For 11 crystals of two elements, maximum zone-centre phonon frequency without LO shift, density and mean nearest-neighbour distance were calculated with PET-MAD-S 1.6 in UPET 0.3.1 and are tabulated below.

```
crystal  structure  max. phonon at Γ, no LO shift (cm⁻¹)  density (g/cm³)  mean nearest-neighbour distance (Å)
Ti2N          R-3m                                   614              4.9                               2.0756
Zn2C          Pnnm                                   598              6.4                               2.0328
LiF       wurtzite                                   520              2.2                               1.8589
CdS2          Pa-3                                   484              4.6                               2.2923
TaAl        P4/mmm                                   288             10.5                               2.8001
HgS       wurtzite                                   278              7.4                               2.5685
MgPd     CsCl type                                   240              6.9                               2.7317
CuPt3         Pmmm                                   197             18.5                               2.7077
Nb3W         Fm-3m                                   194             10.9                               2.8359
GaCu        P4/mmm                                   185              8.3                               2.6564
HgSe      wurtzite                                   178              7.8                               2.6824
```

The density is highest for CuPt3, at 18.5 g/cm³, and lowest for LiF, at 2.2 g/cm³. Where the mean nearest-neighbour distance is larger, the density is usually higher too. The trend does not hold for MgPd and GaCu: with a larger mean nearest-neighbour distance (2.7317 Å against 2.6564 Å), MgPd has a lower density (6.9 g/cm³ against 8.3 g/cm³). Similar mean nearest-neighbour distance (2.7317 Å for MgPd, 2.7077 Å for CuPt3) does not imply similar density here: 6.9 g/cm³ against 18.5 g/cm³.